Calculated mean nearest-neighbour distance and density of crystals that contain antimony

In the table below are the mean nearest-neighbour distance and density of 12 crystals that contain antimony. These values were not taken from elsewhere but calculated by us with PBE+D3(BJ) in GPAW 26.7.0. We list the mean atomic mass only for reference, since it follows from the chemical formula and not from the calculations.

\begin{tabular}{lrrrr}
\hline
crystal & structure & mean nearest-neighbour distance (Å) & density (g/cm³) & mean atomic mass (u) \\
\hline
Bi2SbSe3 & P3m1 & 2.9065 & 7.603 & 129 \\
SbTeI & P2\_1/c & 2.9192 & 5.752 & 125 \\
Sb2Te2Se & C2/m & 2.8033 & 6.656 & 116 \\
VSbTe4 & P6\_3/mmc & 2.8614 & 7.043 & 114 \\
TaSbSe4 & Cm & 2.6128 & 7.106 & 103 \\
Sc2Sb2Te3Se3 & Cm & 2.7734 & 6.064 & 95 \\
Ga2SbAs & P3m1 & 2.5217 & 5.379 & 84 \\
Ga2SbAs & P-4m2 & 2.5358 & 5.385 & 84 \\
AgSbBr2F2 & P4mm & 2.4833 & 5.573 & 71 \\
Sb2S3 & C2/m & 2.5103 & 4.758 & 68 \\
BSb & zinc blende & 2.2560 & 6.226 & 66 \\
B4SbN3 & P-6m2 & 1.7221 & 3.427 & 26 \\
\hline
\end{tabular}

Among these crystals, SbTeI has the largest mean nearest-neighbour distance, at 2.9192 Å, while B4SbN3 has the smallest, at 1.7221 Å. In most cases, the crystals whose mean nearest-neighbour distance is larger are also those whose mean atomic mass is higher. This tendency does not hold everywhere. SbTeI has a larger mean nearest-neighbour distance than Bi2SbSe3 (2.9192 Å against 2.9065 Å), yet its mean atomic mass of 125 u is lower than the 129 u of Bi2SbSe3.